The table below lists the calculated effective electron mass, formation energy, minimum direct gap and density of 9 crystals of space group Amm2, obtained with PBEsol in VASP.

| crystal | electron mass (mₑ) | formation energy (eV/atom) | minimum direct gap (eV) | density (g/cm³) |
|---|---|---|---|---|
| CsNbO3 | 1.767 | -2.4821 | 4.17 | 5.3 |
| TaNb2VO10 | 1.070 | -2.6075 | 1.91 | 4.2 |
| SrZr3Pb2O9 | 0.682 | -2.8344 | 3.34 | 7.1 |
| Al4SiSnO10 | 0.538 | -2.7467 | 3.69 | 4.2 |
| VTlF8 | 0.497 | -2.3069 | 2.04 | 5.0 |
| TaVSb2O10 | 0.477 | -1.8572 | 1.35 | 4.7 |
| YSc2Al3N6 | 0.369 | -1.4644 | 0.92 | 4.5 |
| KScSn2O6 | 0.234 | -2.0464 | 2.04 | 5.2 |
| Mg3ZnTeSe2S | 0.169 | -0.9438 | 0.78 | 3.7 |

Broadly, crystals with a higher formation energy tend to have a smaller effective electron mass. Not every crystal follows this pattern. Compare CsNbO3 and SrZr3Pb2O9, whose formation energy values are -2.4821 eV/atom and -2.8344 eV/atom, respectively. Although the formation energy of CsNbO3 is higher, its effective electron mass (1.767 mₑ) is larger than that of SrZr3Pb2O9 (0.682 mₑ). The mean formation energy is -2.4291 eV/atom among the 6 crystals that contain oxygen and -1.5717 eV/atom among the rest. At one end of the range sits Mg3ZnTeSe2S, with a formation energy of -0.9438 eV/atom. At the other end is SrZr3Pb2O9, with -2.8344 eV/atom.

As with any such study, the calculations do not show which of these crystals can be made, and some of them have only ever existed on paper.